Calculated substitution energy and maximum gap near the Fermi level for point defects in crystals that contain zinc

Here are 8 point defects in crystals that contain zinc. For each I give the substitution energy and maximum gap near the Fermi level as I calculated them at the PBEsol level with Quantum ESPRESSO.

```
crystal     crystal structure                                                                defect  substitution energy (eV)  max. gap near the Fermi level (eV)
HfZn2SnO6                  R3                                            Ga-doped, cell of 40 atoms                      0.70                               2.425
ZnCd2Te2Se               P3m1                                            As-doped, cell of 24 atoms                      1.71                               0.496
MgZnCd2O4                P3m1                                            Li-doped, cell of 32 atoms                      3.22                               0.546
MgZnO2                     Pm                                             H-doped, cell of 32 atoms                      5.51                               2.172
ZnAl2O4                spinel                                            In-doped, cell of 28 atoms                      2.54                               3.133
MgZn2O3                 P-3m1    Ag-doped, +3% biaxial strain in the (0001) plane, cell of 24 atoms                      6.03                               0.342
Na6ZnSe4               P6_3mc                                            Cl-doped, cell of 44 atoms                      0.24                               1.544
ZnS                    P6_3mc  Cu-doped, +1.6% biaxial strain in the (0001) plane, cell of 32 atoms                      1.75                               1.724
```

I get the largest maximum gap near the Fermi level for In-doped ZnAl2O4 (3.133 eV) and the smallest maximum gap near the Fermi level for Ag-doped MgZn2O3 (0.342 eV). I looked for a trend between substitution energy and maximum gap near the Fermi level, but the values look scattered.